We now look at 10 crystals that contain zinc. Their band gap, formation energy, density and mean nearest-neighbour distance, as given below, come from PBEsol calculations carried out in VASP.

| crystal | structure | band gap (eV) | formation energy (eV/atom) | density (g/cm³) | mean nearest-neighbour distance (Å) |
|---|---|---|---|---|---|
| KZn9Co2 | P6/mmm | 0.00 | 0.10 | 6.1 | 2.4856 |
| MgZnMo2O8 | P2 | 2.37 | −2.14 | 5.2 | 1.8579 |
| Zn2Al2Pd5Pt7 | I-42m | 0.00 | −0.50 | 15.0 | 2.7182 |
| Zn2HgO3 | R3 | 0.00 | −1.03 | 7.8 | 2.0080 |
| CsZn4Bi2As | P4/mmm | 0.00 | −0.09 | 7.0 | 2.8306 |
| CaZnAsF | P4/nmm | 1.07 | −1.87 | 4.9 | 2.4421 |
| ZnAlFe2Co4 | P4/mmm | 0.00 | −0.16 | 8.3 | 2.4267 |
| Na3ZnCl5 | I4/mcm | 3.58 | −1.54 | 2.6 | 2.5321 |
| ZnPb3 | Cu3Au type | 0.00 | 0.14 | 10.6 | 3.3628 |
| TiZn | CsCl type | 0.00 | −0.21 | 6.3 | 2.6846 |

Crystals with a higher density mostly have a smaller band gap, although this is a tendency rather than a strict rule. Compare MgZnMo2O8 with CaZnAsF. Although the density of MgZnMo2O8 (5.2 g/cm³) is higher than that of CaZnAsF (4.9 g/cm³), the band gap of MgZnMo2O8 (2.37 eV) is larger than that of CaZnAsF (1.07 eV).